# Minimum direct gaps of crystals that contain germanium

The table lists the minimum direct gaps of 13 crystals that contain germanium, calculated with PBE in Quantum ESPRESSO. Structure relaxation was done separately, with PBEsol, before these runs. The mean atomic mass was obtained from the formula and is not an output of the runs. Whether all of these crystals can be made is not shown by such calculations. Some exist only on paper.

| crystal | mean atomic mass (u) | minimum direct gap (eV) |
|---|---|---|
| SiGe7 (P-43m) | 67.1 | 0.30 |
| CaAg2GeO4 (I-42m) | 49.1 | 0.47 |
| Si5Ge2C3 (C2) | 32.2 | 0.56 |
| Si7Ge (I-42m) | 33.7 | 0.67 |
| SiGe2 (P3m1) | 57.8 | 0.70 |
| CsGeCl3 (R3m) | 62.4 | 1.30 |
| Si2Ge3PbN8 (C2) | 42.4 | 1.48 |
| ZnGeN2 (Pna2_1) | 41.5 | 1.90 |
| Si2Ge3SnN8 (C2) | 36.1 | 2.11 |
| Ge2N2O (Cmc2_1) | 37.9 | 2.96 |
| MgGeO3 (R32) | 29.0 | 3.17 |
| Si3GeO8 (Immm) | 23.7 | 3.95 |
| Si3GeO8 (P3) | 23.7 | 4.80 |

There is a tendency for the mean atomic mass to be lower when the minimum direct gap is larger. Si2Ge3PbN8 and Si5Ge2C3 run counter to this tendency. The minimum direct gap of Si2Ge3PbN8 (1.48 eV) exceeds that of Si5Ge2C3 (0.56 eV), whereas the mean atomic mass of Si2Ge3PbN8 (42.4 u) is higher than that of Si5Ge2C3 (32.2 u).

The minimum direct gap ranges from 0.30 eV for SiGe7 to 4.80 eV for Si3GeO8 (P3). The 5 crystals that contain oxygen have a mean minimum direct gap of 3.07 eV, the others a mean of 1.13 eV.